We calculate the maximum atomic spin moment and mean nearest-neighbour distance of 8 crystals that contain cobalt with PBEsol, using Quantum ESPRESSO, and collect the values in the table below.

| crystal | structure | max. spin moment of an atom (μB) | mean nearest-neighbour distance (Å) |
|---|---|---|---|
| CoCuAg2 | P2/m | 1.682 | 2.66 |
| Co2PtIr | I-4m2 | 1.605 | 2.60 |
| Co3PdPt3 | R3 | 1.958 | 2.59 |
| Co2Ni2Pd | R-3m | 1.858 | 2.45 |
| Co2NiCu | R-3m | 1.687 | 2.45 |
| AlCo4Ge3 | R3 | 0.291 | 2.35 |
| TiCo3N | Pm-3m | 0.849 | 2.02 |
| MgCoO2 | P3m1 | 2.374 | 1.94 |

The maximum atomic spin moment does not follow the mean nearest-neighbour distance in any clear way here.